This table reports calculated surface energy and mean nearest-neighbour distance for 8 films with (001) faces that contain phosphorus. All values come from MACE-MPA-0 calculations performed in MACE 0.3.16.

| crystal | crystal structure | film | surface energy (J/m²) | mean nearest-neighbour distance (Å) |
|---|---|---|---|---|
| NiP(001) | Pbca | 8.9 Å | 1.3 | 2.19 |
| CuP2(001) | P2_1/c | 13.7 Å | 0.9 | 2.21 |
| RuP4(001) | P-1 | 18.6 Å | 1.2 | 2.22 |
| MoP4(001) | C2/c | 8.2 Å | 0.9 | 2.23 |
| PtP2(001) | Pa-3 | 8.6 Å | 1.2 | 2.25 |
| Na3AlP2(001) | Ibam | 4.5 Å | 0.5 | 2.55 |
| InP(001) | rock salt | 11.1 Å | 0.2 | 2.72 |
| LaP(001) | rock salt | 12.0 Å | 0.6 | 2.95 |

Among the crystals in the table, LaP(001) has the largest mean nearest-neighbour distance, at 2.95 Å, and NiP(001) has the smallest mean nearest-neighbour distance, at 2.19 Å. In the majority of cases, the crystals of larger mean nearest-neighbour distance are those of lower surface energy. PtP2(001) and CuP2(001) go against this tendency. PtP2(001) has the larger mean nearest-neighbour distance of the two (2.25 Å against 2.21 Å). Yet its surface energy is higher: 1.2 J/m² against 0.9 J/m².